**Computed electron affinity, minimum direct gap and ionisation energy for films that contain aluminium**

The table below lists the electron affinity, minimum direct gap and ionisation energy of 9 films that contain aluminium, as calculated with HSE06 in VASP. The calculations were performed on structures that had been relaxed beforehand with r2SCAN.

```
crystal             crystal structure                    film  electron affinity (eV)  minimum direct gap (eV)  ionisation energy (eV)
Sc3AlN4(11-20)                   R-3m                   7.7 Å                    2.58                      1.3                     3.9
Al3GaIn2As3P3(010)                 Cm                  12.1 Å                    3.81                      2.2                     5.7
Al2SbAs(11-20)                   P3m1                  10.4 Å                    3.71                      2.0                     5.4
Al4GaSb5(100)                    Imm2                   6.5 Å                    4.68                      0.8                     5.3
Al7As5P2(110)                       –  14 Å, P at the surface                    4.31                      2.1                     5.8
AlGeP(11-20)                     P3m1                   9.8 Å                    4.54                      1.0                     5.4
Al5SbAs2P2(010)                  Imm2                   6.0 Å                    4.88                      0.9                     5.3
ScAl3N4(11-20)                   P3m1                   8.0 Å                    2.05                      3.6                     5.6
Al2In3As3P2(11-20)                R3m                   8.3 Å                    3.71                      2.1                     5.7
```

The data indicate that ionisation energy and minimum direct gap tend to increase together. A higher ionisation energy is mostly accompanied by a larger minimum direct gap. One exception is Al7As5P2(110), compared with ScAl3N4(11-20). Although the ionisation energy of Al7As5P2(110) is higher (5.8 eV against 5.6 eV), its minimum direct gap (2.1 eV) is smaller than that of ScAl3N4(11-20) (3.6 eV). A mean ionisation energy of 5.6 eV is obtained for the 5 crystals that contain phosphorus, against 5.0 eV for all others. The highest ionisation energy in the table belongs to Al7As5P2(110) (5.8 eV). The lowest belongs to Sc3AlN4(11-20) (3.9 eV).